Crystals of three elements: volume per atom and elastic constant C33

Listed below are 17 crystals of three elements with their volume per atom and elastic constant C33, as obtained from MACE-MPA-0 calculations in MACE.

| crystal | structure | volume per atom (Å³) | C33 (GPa) |
|---|---|---|---|
| Li6FePb2 | P-62m | 19.522 | 65 |
| NaGa6Pd | P4/mmm | 19.898 | 90 |
| Zn4CdS5 | I-4m2 | 21.302 | 90 |
| Al2CuAg | P4/mmm | 15.039 | 109 |
| La5YO9 | P3m1 | 16.087 | 125 |
| Sc4GaIn | P-6m2 | 22.081 | 130 |
| Ni2SnBi | P-6m2 | 18.769 | 130 |
| Ni2MoSi3 | R3m | 13.886 | 229 |
| Cu6RhIr | P-6m2 | 12.650 | 275 |
| Mg3Cu2O5 | R-3m | 9.712 | 280 |
| Fe2Ni2Pt | R-3m | 12.718 | 296 |
| PtRhW6 | P4/mmm | 15.604 | 348 |
| Co2NiIr | P3m1 | 12.121 | 404 |
| TaNb3C3 | R3m | 12.528 | 418 |
| HfCo3C2 | P6/mmm | 9.460 | 470 |
| ZrTaN2 | P-3m1 | 11.624 | 491 |
| TiNbN2 | P-3m1 | 10.395 | 611 |

- Among the listed crystals, the elastic constant C33 of TiNbN2 is highest and that of Li6FePb2 is lowest, with 611 GPa and 65 GPa respectively.
- A tendency is seen for the volume per atom to be smaller where the elastic constant C33 is higher.
- One deviation is found for TaNb3C3 and Mg3Cu2O5. The elastic constant C33 is 418 GPa for TaNb3C3 and 280 GPa for Mg3Cu2O5, while the volume per atom is 12.528 Å³ and 9.712 Å³, so the volume per atom of TaNb3C3 is larger despite its higher elastic constant C33.
- Another exception is given by Sc4GaIn and Li6FePb2. Although the elastic constant C33 of Sc4GaIn is higher than that of Li6FePb2 (130 GPa against 65 GPa), the volume per atom of Sc4GaIn is larger (22.081 Å³ against 19.522 Å³).